## Band gaps of crystals of space group P3m1 that contain oxygen

For 8 crystals of space group P3m1 that contain oxygen, the band gaps were calculated with HSE06 in the unnamed plane-wave code, and the results are collected in the table. Before these calculations, the structures were relaxed with a different method, r2SCAN. Unlike the other columns, the mean atomic mass is not calculated but taken from the formula of each crystal.

| crystal | mean atomic mass (u) | band gap (eV) |
|---|---|---|
| MgZn2O3 | 33.84 | 3.00 |
| GaAgO2 | 52.40 | 1.96 |
| MgCd2O3 | 49.52 | 1.62 |
| MgZnCd2O4 | 47.31 | 1.53 |
| ZnCdO2 | 52.45 | 0.95 |
| In2CO | 64.41 | 0.00 |
| Ga2CO | 41.86 | 0.00 |
| MgCd2NiO4 | 46.48 | 0.00 |

Of the crystals listed, 3 contain zinc. Their mean band gap is 1.83 eV, while that of the others is 0.72 eV. No consistent pattern links the band gap to the mean atomic mass in these data.